Crystals that contain mercury and their calculated effective electron mass and band gap

What follows is a table of 6 crystals that contain mercury together with their effective electron mass and band gap, each value calculated with PBE in PySCF. The geometries entering the workflow had already been relaxed using PBEsol, not the method of the property calculations.

```
crystal,structure,electron mass (mₑ),band gap (eV)
CdHg2PbSe4,P3m1,0.09,0.3
HgPbSe2,P3m1,0.14,0.4
HgPb3Te3Se,R3m,0.43,0.5
Cs2HgTe2,Pbam,0.36,1.9
Cs2HgSe2,Pbam,0.41,2.0
Cs2HgS2,Pbam,0.53,2.3
```

As a broad tendency, the crystals with a larger band gap are also the ones with a larger effective electron mass, though not in every case. The comparison between Cs2HgTe2 and HgPb3Te3Se departs from this pattern, since Cs2HgTe2 has the larger band gap, 1.9 eV against 0.5 eV, while its effective electron mass is smaller, 0.36 mₑ against 0.43 mₑ. With one element stepping down its group through Cs2HgS2 0.53 mₑ, Cs2HgSe2 0.41 mₑ, Cs2HgTe2 0.36 mₑ, the effective electron mass falls from each member to the next. Looking at the effective electron mass column, Cs2HgS2 stands at the top with 0.53 mₑ, whereas CdHg2PbSe4, at 0.09 mₑ, has the smallest effective electron mass of the table.